**Density of states near the Fermi level, density and lattice parameter a for a set of crystals of space group R3m that contain carbon**

For 10 crystals of space group R3m that contain carbon, density of states near the Fermi level, density and lattice parameter a were computed at the r2SCAN+rVV10 level using VASP and are summarized in the table. Unlike the other columns, the mean atomic mass follows from the chemical formula rather than from calculation.

```
crystal     DOS within 0.2 eV of the Fermi level (states/eV per atom)  density (g/cm³)  a (Å)  mean atomic mass (u)
NbSiC2                                                           0.49             4.74  3.166                 36.25
Ge2C3                                                            0.12             5.40  2.871                 36.26
ZrSi4Ge2C3                                                       0.27             4.53  3.063                 38.49
HfSi4Ge2C3                                                       0.23             5.62  3.059                 47.21
GeSnC2                                                           0.15             6.48  3.357                 53.84
SiSn2C                                                           0.41             5.80  3.628                 69.38
GePbC2                                                           0.34             8.26  3.428                 75.96
In4GeC2                                                          0.23             6.44  3.572                 79.42
GePb2C2                                                          0.38             9.03  3.226                102.21
HfSnPbC                                                          0.25             9.28  3.472                129.10
```

The data show a general trend of lattice parameter a rising with mean atomic mass. Compared with SiSn2C, GePb2C2 has a higher mean atomic mass (102.21 u against 69.38 u), while its lattice parameter a is smaller (3.226 Å against 3.628 Å). Crystals that contain tin (3 in total) show a mean lattice parameter a of 3.486 Å, compared with 3.198 Å for the others.